### Table of formation energy, density, volume per atom and density of states near the Fermi level for crystals that contain cobalt

The table lists formation energy, density, volume per atom and density of states near the Fermi level for 14 crystals that contain cobalt. All values were calculated with PBEsol in the unnamed plane-wave code.

| crystal | structure | formation energy (eV/atom) | density (g/cm³) | volume per atom (Å³) | DOS within 0.2 eV of the Fermi level (states/eV per atom) |
|---|---|---|---|---|---|
| ZrTaCo4Si4 | Cmmm | -0.731 | 8.077 | 12.75 | 0.46 |
| CoRuB2 | I-4m2 | -0.308 | 8.732 | 8.63 | 0.51 |
| Al8Co | I4/mmm | -0.085 | 3.393 | 14.94 | 0.55 |
| Co3Si4Ge | R3 | -0.144 | 6.265 | 11.99 | 0.64 |
| Cd2Co3Ni3N2 | P4mm | -0.101 | 9.233 | 10.89 | 0.65 |
| Co2Si2Ge | I4/mmm | -0.121 | 6.030 | 13.58 | 0.70 |
| Fe2CoPt2 | I4mm | -0.111 | 14.492 | 12.85 | 0.79 |
| In2Co3Ni3C2 | P-4m2 | -0.069 | 9.158 | 11.00 | 0.80 |
| Co4SiGe | P-6m2 | -0.298 | 8.695 | 10.71 | 0.97 |
| LuCoRh | Imma | -0.522 | 12.203 | 15.28 | 1.07 |
| Fe4Co3Pt | Im-3m | 0.022 | 10.512 | 11.75 | 1.09 |
| Co2Ni2Ag | R-3m | 0.233 | 9.662 | 11.79 | 1.22 |
| CoNi2Cu4Pt | P4/mmm | 0.055 | 11.281 | 11.51 | 1.24 |
| CoAg3 | Cu3Au type | 0.389 | 10.397 | 15.27 | 1.49 |

The density is highest for Fe2CoPt2 (14.492 g/cm³) and lowest for Al8Co (3.393 g/cm³). Most pairs of crystals follow one pattern. The one with the higher density of states near the Fermi level also has the higher density. Not every pair fits. For Co2Ni2Ag the density of states near the Fermi level is 1.22 states/eV per atom, for Fe2CoPt2 it is 0.79 states/eV per atom, so Co2Ni2Ag has the higher density of states near the Fermi level. Its density, 9.662 g/cm³, is still lower than that of Fe2CoPt2, 14.492 g/cm³. Fe2CoPt2 and In2Co3Ni3C2 nearly match in density of states near the Fermi level, at 0.79 states/eV per atom and 0.80 states/eV per atom. They differ clearly in density, at 14.492 g/cm³ and 9.158 g/cm³. The table can be split by whether the crystals contain platinum. The 3 that do have a mean density of 12.095 g/cm³. The others have a mean of 8.350 g/cm³.